MACE 0.3.16 calculations with MACE-MPA-0 give the elastic constant C44, Poisson's ratio and lattice parameter a of the 8 crystals of space group P31m that contain nitrogen listed here. Unlike the other columns, the mean atomic mass is fixed by the formula alone.

<table>
<tr><th>crystal</th><th>C44 (GPa)</th><th>Poisson's ratio</th><th>mean atomic mass (u)</th><th>a (Å)</th></tr>
<tr><td>In6Sb5N</td><td>19.00</td><td>0.321</td><td>109.3</td><td>7.7490</td></tr>
<tr><td>Sc2AlGa3P5N</td><td>21.18</td><td>0.398</td><td>41.2</td><td>6.8029</td></tr>
<tr><td>Mg3Si2GeN6</td><td>28.76</td><td>0.343</td><td>23.8</td><td>5.4869</td></tr>
<tr><td>Al2Ga3InAs3N3</td><td>35.50</td><td>0.304</td><td>53.7</td><td>6.1724</td></tr>
<tr><td>Al2Ga3InP3N3</td><td>40.54</td><td>0.278</td><td>42.7</td><td>6.1362</td></tr>
<tr><td>ScGa3In2N6</td><td>42.52</td><td>0.293</td><td>47.3</td><td>5.8312</td></tr>
<tr><td>Sc2AlGa3N6</td><td>62.15</td><td>0.298</td><td>34.2</td><td>5.7003</td></tr>
<tr><td>Al5GaN6</td><td>97.01</td><td>0.247</td><td>24.1</td><td>5.4415</td></tr>
</table>

Poisson's ratio and elastic constant C44 tend to move in opposite directions across the table. Counter to this, the elastic constant C44 of Sc2AlGa3N6 (62.15 GPa) is higher than that of Al2Ga3InP3N3 (40.54 GPa), although Sc2AlGa3N6 has the higher Poisson's ratio (0.298 against 0.278). Among these crystals, Sc2AlGa3P5N shows the highest Poisson's ratio and Al5GaN6 the lowest, with 0.398 and 0.247.